The table we put together listed the maximum gap near the Fermi level and maximum atomic spin moment of 7 point defects in crystals that contain indium, all calculated with HSE06@PBE in GPAW 26.7.0. We did not relax the structures in these runs. That had been done beforehand with r2SCAN.

| crystal | crystal structure | defect | max. gap near the Fermi level (eV) | max. spin moment of an atom (μB) |
|---|---|---|---|---|
| In2SeS | – | P-doped, sheet, cell of 36 atoms | 1.1 | 0.20 |
| Ga3InO6 | Cm | P-doped, cell of 30 atoms | 1.8 | 0.29 |
| Al2GaInO6 | R3 | Mo-doped, cell of 40 atoms | 2.8 | 2.35 |
| InBO3 | R-3c | 4.17% N | 3.1 | 0.29 |
| In2CdSe4 | P-42m | Cd vacancy, cell of 27 atoms | 1.2 | 0.21 |
| Al3Ga2InN6 | Cm | Al vacancy (site 3 of 3), cell of 35 atoms | 1.2 | 0.25 |
| GaInSe2 | – | Pb-doped, sheet, cell of 32 atoms | 0.8 | 0.14 |

There was a rough trend: a larger maximum atomic spin moment tended to come with a larger maximum gap near the Fermi level. Take Mo-doped Al2GaInO6 and InBO3 with 4.17% N. Mo-doped Al2GaInO6 had a larger maximum atomic spin moment (2.35 μB vs. 0.29 μB) but a smaller maximum gap near the Fermi level (2.8 eV vs. 3.1 eV), which went against the trend. The 3 crystals that contain oxygen had a mean maximum atomic spin moment of 0.98 μB, compared with 0.20 μB for the others. Mo-doped Al2GaInO6 stood out with the largest maximum atomic spin moment of the set, 2.35 μB, and Pb-doped GaInSe2 with the smallest maximum atomic spin moment, 0.14 μB.